**Films that contain germanium and their density of states near the Fermi level and maximum atomic spin moment**

Set out below are the density of states near the Fermi level and maximum atomic spin moment of 9 films that contain germanium. Every value was calculated with the unnamed code, using r2SCAN.

```
crystal             crystal structure                    film  DOS within 0.2 eV of the Fermi level (states/eV per atom)  max. spin moment of an atom (μB)
TiCoGe(10-10)                   P-62m                   5.3 Å                                                      0.513                              1.64
Ti2VSi2Ge(010)                      –   9 Å, V at the surface                                                      0.594                              1.66
Fe4GeSn3(10-11)                     –  8 Å, Ge at the surface                                                      0.456                              2.83
TiVGe4(110)                      F222                   8.5 Å                                                      0.431                              1.78
VNi4Si2Ge(100)                      –   9 Å, V at the surface                                                      0.437                              2.01
Ta2NbV2Si2Ge2(001)                  –  13 Å, V at the surface                                                      0.737                              1.68
NbNiGe2(100)                   P4/nmm                  11.0 Å                                                      0.569                              0.47
Fe2Co3Ge(10-10)                 P-3m1                   6.9 Å                                                      0.395                              3.25
ZrFe6Ge4(0001)                   R-3m                  13.1 Å                                                      0.442                              2.97
```

Taken as a whole, the table shows the maximum atomic spin moment decreasing as the density of states near the Fermi level increases, albeit not in every case. The tendency does not hold for Fe4GeSn3(10-11) and TiVGe4(110). Although the density of states near the Fermi level of Fe4GeSn3(10-11) is higher (0.456 states/eV per atom as against 0.431 states/eV per atom), its maximum atomic spin moment of 2.83 μB is larger than the 1.78 μB of TiVGe4(110). If one separates the 3 crystals that contain iron from the others, the mean maximum atomic spin moment is 3.02 μB in the first group and 1.54 μB in the second.